Minimum direct gaps of crystals that contain tungsten

For this exercise I calculated the minimum direct gaps of 15 crystals that contain tungsten with PBE, running SIESTA, and collected the results in the table below. The crystal structures come from an earlier relaxation with PBEsol. Only the mean atomic mass is not a calculated result here. The formula determines it.

| crystal | structure | mean atomic mass (u) | minimum direct gap (eV) |
|---|---|---|---|
| WMoO6 | Pmma | 47.0 | 0.163 |
| LaAgW2Se8 | I-4 | 103.9 | 0.232 |
| CrWO4 | P-42_1m | 50.0 | 0.308 |
| WSiO4 | I4_1md | 46.0 | 0.379 |
| Cr2WSi6 | C222 | 50.7 | 0.448 |
| W2MoO9 | P-3m1 | 50.6 | 0.451 |
| WMoO6 | P4/n | 47.0 | 0.704 |
| W2MoO9 | Cmmm | 50.6 | 0.959 |
| WO3 | P6/mmm | 58.0 | 1.298 |
| TiWO5 | Pmn2_1 | 44.5 | 1.512 |
| WSnO5 | I4mm | 54.6 | 2.100 |
| Ga3In3WO12 | R3 | 48.9 | 2.403 |
| WSiO5 | Pm | 41.7 | 2.587 |
| Ba2CaWO6 | I4/m | 59.5 | 2.957 |
| Rb2WO4 | C2/m | 59.8 | 4.892 |

Of all entries, Rb2WO4 has the largest minimum direct gap, at 4.892 eV, and WMoO6 (Pmma) the smallest, at 0.163 eV. I find no clear connection between mean atomic mass and minimum direct gap among these crystals. Among the 4 crystals that contain molybdenum, the minimum direct gap averages 0.569 eV. The remaining crystals average 1.738 eV.